Progress table: band gaps of crystals of space group I-4m2

In this round I calculated band gaps for 15 crystals of space group I-4m2 using VASP with r2SCAN, and I list the values here. I did not relax the structures in this step. They come from an earlier relaxation with PBEsol. Unlike the other columns, the mean atomic mass needs no calculation beyond the formula.

```
crystal,mean atomic mass (u),band gap (eV)
HfSeSN2,63.5,0.000
Ga2InAs3,79.8,0.503
Hf2SiPbO8,60.0,2.555
CaLiNiP2,33.5,0.000
Cd3Te2Se,111.9,1.064
GaIn2AsP2,72.7,0.902
MnCuSb,80.1,0.000
LiTa2InN4,67.5,0.000
Si9Sn,37.1,0.448
MgZn4O5,36.6,1.548
GaGeBiSe4,95.3,0.000
MgZn2Te3,89.6,2.107
MgZn2S3,41.9,3.116
Zn2BiSbN4,64.7,0.000
Sc2GeS4,41.5,0.333
```

The mean atomic mass of MgZn2S3, 41.9 u, is close to that of Sc2GeS4, 41.5 u. The band gap is not, since I get 3.116 eV and 0.333 eV. Knowing the mean atomic mass of a crystal here tells me little about its band gap. The 3 crystals that contain magnesium have a mean band gap of 2.257 eV, while the others average 0.484 eV.